The table lists maximum gap near the Fermi level, substitution energy and distance to the site's neighbours for 7 niobium-doped crystals, calculated with PBE in VASP.

| crystal | crystal structure | defect | max. gap near the Fermi level (eV) | substitution energy (eV) | mean distance to neighbours (Å) |
|---|---|---|---|---|---|
| WMoO6 | P4mm | Nb-doped, −1.5% biaxial strain in the (001) plane, cell of 32 atoms | 0.4 | -0.07 | 1.921 |
| WO3 | P-42_1m | Nb-doped, cell of 32 atoms | 1.3 | 0.00 | 1.992 |
| LiTaO3 | R3c | Nb-doped, cell of 40 atoms | 3.6 | 0.58 | 2.011 |
| MgTa2O6 | P4_2/mnm | Nb-doped, cell of 36 atoms | 2.7 | 0.63 | 2.000 |
| TiSiC2 | P3m1 | Nb-doped, cell of 32 atoms | 0.9 | 0.71 | 2.039 |
| ZrO2 | P4_2/nmc | Nb-doped, cell of 24 atoms | 3.3 | 3.28 | 2.008 |
| HfO2 | P4_2/nmc | Nb-doped, cell of 24 atoms | 3.3 | 3.56 | 2.014 |

A higher substitution energy mostly goes with a larger distance to the site's neighbours. This does not hold for Nb-doped MgTa2O6 and Nb-doped LiTaO3. Although Nb-doped MgTa2O6 has the higher substitution energy (0.63 eV against 0.58 eV), its distance to the site's neighbours of 2.000 Å is smaller than the 2.011 Å of Nb-doped LiTaO3. With 3.56 eV, Nb-doped HfO2 tops the table in substitution energy. At the bottom is Nb-doped WMoO6, with -0.07 eV.

Neutral defects only. Atoms are exchanged with the pure elements.